Calculated values of mean nearest-neighbour distance and formation energy: crystals of space group P-6m2 that contain nitrogen

The table lists the mean nearest-neighbour distance and formation energy of 15 crystals of space group P-6m2 that contain nitrogen, calculated with LDA in GPAW.

```
crystal,mean nearest-neighbour distance (Å),formation energy (eV/atom)
GaBAsN,1.896,0.1342
Ti4ZnSnN2,2.245,-1.2939
InN,2.062,0.1888
ZrHfN2,2.242,-2.1377
B2SbN,1.898,1.5699
La2ZrS2N2,2.456,-1.5977
HfTiN2,2.152,-2.0365
TaV2N3,2.076,-1.5139
TaRu2N3,2.098,-0.1142
Sc2BrNF2,2.202,-2.8373
B3AsN2,1.657,0.3594
GaBPN,1.851,-0.0887
ZnSiN2,1.787,0.0991
HfCrN2,2.087,-1.1511
CdSiN2,1.918,0.7278
```

Where the formation energy is higher, the mean nearest-neighbour distance is usually smaller, although the relation is not strict. Compare CdSiN2 and ZnSiN2: the formation energy is higher for CdSiN2 (0.7278 eV/atom as opposed to 0.0991 eV/atom), yet the mean nearest-neighbour distance of CdSiN2 is larger, at 1.918 Å against 1.787 Å.

Ti4ZnSnN2 and HfTiN2 also run against the trend: Ti4ZnSnN2 has the higher formation energy (−1.2939 eV/atom against −2.0365 eV/atom), yet its mean nearest-neighbour distance of 2.245 Å is larger than that of HfTiN2 (2.152 Å). Averaged over the 4 crystals that contain boron, the formation energy is 0.4937 eV/atom, compared with −1.0606 eV/atom for the others. B2SbN has the highest formation energy in the table, at 1.5699 eV/atom, while Sc2BrNF2 has the lowest, at −2.8373 eV/atom.